**Density and mean nearest-neighbour distance computed for crystals of space group P3m1**

Calculations with r2SCAN+rVV10 in VASP 6.6.1 yielded the density and mean nearest-neighbour distance of 8 crystals of space group P3m1, which are listed below. The mean atomic mass is not a calculated quantity but follows directly from the chemical formula.

| crystal | density (g/cm³) | mean atomic mass (u) | mean nearest-neighbour distance (Å) |
|---|---|---|---|
| GaIn7TeSe7 | 5.4 | 97 | 2.6414 |
| Hf2TeS3 | 6.7 | 97 | 2.6109 |
| NbMoTeSe3 | 6.7 | 92 | 2.6011 |
| Ga2SbAs | 5.5 | 84 | 2.5035 |
| Zr2Ge2SnC | 5.9 | 76 | 2.4332 |
| ZrPCl | 3.7 | 53 | 2.5830 |
| LaScO3 | 5.6 | 46 | 2.1934 |
| Si2GeC3 | 3.9 | 27 | 1.8100 |

The mean nearest-neighbour distance ranges from 1.8100 Å for Si2GeC3 to 2.6414 Å for GaIn7TeSe7. Crystals with a higher mean atomic mass tend to have a larger mean nearest-neighbour distance as well. Not all crystals follow this pattern. The mean atomic mass is higher for Ga2SbAs (84 u) than for ZrPCl (53 u), whereas the mean nearest-neighbour distance of Ga2SbAs (2.5035 Å) is smaller than that of ZrPCl (2.5830 Å).